Using the unnamed code with PBEsol, we obtained the maximum gap near the Fermi level, distance to the site's neighbours and maximum atomic spin moment of 15 germanium-doped crystals, listed below.

\begin{tabular}{lrrrrr}
\hline
crystal & crystal structure & defect & max. gap near the Fermi level (eV) & mean distance to neighbours (Å) & max. spin moment of an atom (μB) \\
\hline
LuAsO4 & I4\_1/amd & Ge-doped, cell of 48 atoms & 3.742 & 1.757 & 0.128 \\
MgSe & rock salt & Ge-doped, cell of 54 atoms & 0.434 & 2.763 & 0.693 \\
In2Si2O7 & C2/m & Ge-doped, cell of 33 atoms & 2.019 & 2.099 & 0.239 \\
CaO & rock salt & Ge-doped, cell of 54 atoms & 1.473 & 2.637 & 0.793 \\
TaNbAl2O8 & Cm & Ge-doped, cell of 36 atoms & 3.709 & 1.906 & 0.163 \\
InBiO3 & R3c & Ge-doped, cell of 40 atoms & 1.745 & 2.241 & 0.189 \\
PbSb2S3O3 & Cm & Ge-doped, cell of 27 atoms & 0.722 & 1.857 & 0.322 \\
RbKAs2F12 & P-1 & Ge-doped, cell of 32 atoms & 5.253 & 1.808 & 0.141 \\
CaFeP2O7 & P-1 & Ge-doped, cell of 44 atoms & 0.583 & 1.755 & 3.511 \\
ScAlBi2O6 & R3 & Ge-doped, cell of 30 atoms & 1.453 & 2.191 & 0.174 \\
Zn2CuAs2O8 & P-1 & Ge-doped, cell of 26 atoms & 1.111 & 1.771 & 0.330 \\
KPH2O4 & Fdd2 & Ge-doped, cell of 32 atoms & 4.918 & 1.765 & 0.200 \\
MgTe & wurtzite & Ge-doped, cell of 36 atoms & 1.321 & 2.716 & 0.655 \\
MnCr2O4 & spinel & Ge-doped, cell of 28 atoms & 0.462 & 1.948 & 3.753 \\
AlPO4 & I-4 & Ge-doped, cell of 30 atoms & 3.170 & 1.928 & 0.175 \\
\hline
\end{tabular}

Ge-doped MnCr2O4 shows the largest maximum atomic spin moment in the table, at 3.753 μB, while Ge-doped LuAsO4 shows the smallest, at 0.128 μB. The maximum gap near the Fermi level and the maximum atomic spin moment broadly move in opposite directions: where the maximum gap near the Fermi level is larger, the maximum atomic spin moment is mostly smaller.

Ge-doped CaO and Ge-doped PbSb2S3O3 go against this trend: Ge-doped CaO has the larger maximum gap near the Fermi level of the two (1.473 eV against 0.722 eV), yet its maximum atomic spin moment is larger (0.793 μB against 0.322 μB). Ge-doped In2Si2O7 and Ge-doped ScAlBi2O6 do not follow the tendency either, since Ge-doped In2Si2O7 has the larger maximum gap near the Fermi level (2.019 eV vs. 1.453 eV) while its maximum atomic spin moment is larger than that of Ge-doped ScAlBi2O6 (0.239 μB vs. 0.174 μB).